**Calculated maximum shift of a host atom, maximum gap near the Fermi level, defect formation energy and outward shift of the neighbours for point defects in crystals that contain aluminium**

This table contains 7 point defects in crystals that contain aluminium with their maximum shift of a host atom, maximum gap near the Fermi level, defect formation energy and outward shift of the neighbours, calculated with PBEsol in VASP 6.6.1.

| crystal | crystal structure | defect | max. shift of a host atom (Å) | max. gap near the Fermi level (eV) | defect formation energy (eV) | mean outward shift of neighbours (Å) |
|---|---|---|---|---|---|---|
| Sc4AlN5 | C2/m | N vacancy (next to 1 Al and 5 Sc), cell of 29 atoms | 0.1 | 0.31 | 3.4 | 0.075 |
| InAlSb2 | P3m1 | Al-on-In antisite, cell of 36 atoms | 0.1 | 0.47 | -0.1 | -0.115 |
| AlGaIn2N4 | I-4 | Ga-on-In antisite (site 1 of 2), cell of 32 atoms | 0.1 | 1.01 | -0.9 | -0.144 |
| AlGa4InN6 | Cm | In-on-Ga antisite (site 4 of 4), cell of 36 atoms | 0.2 | 1.50 | 1.3 | 0.152 |
| AlCuS2 | I-42d | Al-on-Cu antisite, cell of 32 atoms | 0.1 | 1.62 | 2.6 | 0.025 |
| AlCuO2 | R-3m | Cu-on-Al antisite, +0.8% biaxial strain in the (0001) plane, cell of 28 atoms | 0.1 | 1.68 | 6.4 | 0.097 |
| AlGa2N3 | P3m1 | Al-on-Ga antisite (site 1 of 4), cell of 48 atoms | 0.1 | 2.39 | -1.8 | -0.043 |

In most cases, the larger the outward shift of the neighbours, the higher the defect formation energy. The tendency does not hold for the In-on-Ga antisite in AlGa4InN6 compared with the N vacancy in Sc4AlN5. Although the In-on-Ga antisite in AlGa4InN6 has the larger outward shift of the neighbours (0.152 Å, against 0.075 Å for the N vacancy in Sc4AlN5), its defect formation energy of 1.3 eV is lower than the 3.4 eV of the N vacancy in Sc4AlN5. The highest defect formation energy in the table is that of the Cu-on-Al antisite in AlCuO2 (6.4 eV), the lowest that of the Al-on-Ga antisite in AlGa2N3 (-1.8 eV). Each defect is neutral, and its energy is computed for atoms exchanged with the pure elements.